The following table holds the band gaps of 9 crystals that contain indium. The values come from calculations in GPAW 26.7.0 with PBE. The geometries had been relaxed with LDA before the present calculations. The column of mean atomic mass is derived from the formula alone.

```
crystal	band gap (eV)	mean atomic mass (u)
Ga2InSb2As (I-4m2)	0.0	95
In3Ag2Au (Amm2)	0.0	126
GaIn3Te4 (I-42m)	0.0	116
In3Cu3Sb2 (Pmm2)	0.0	97
Ga7InP8 (P3m1)	1.0	53
Al2GaInP4 (Pm)	1.4	45
ScInN2 (P3m1)	1.6	47
InHO2 (Pa-3)	2.0	37
Sc2GaInO6 (P-3m1)	2.4	37
```

Crystals with a higher mean atomic mass tend to have a smaller band gap. ScInN2 and Al2GaInP4 depart from this tendency. The mean atomic mass of ScInN2 is higher (47 u against 45 u), but its band gap is larger (1.6 eV against 1.4 eV).

With PBE, calculated band gaps tend to fall short of measured ones. Calculations of this kind do not show whether all of these crystals can be made. Some exist only on paper.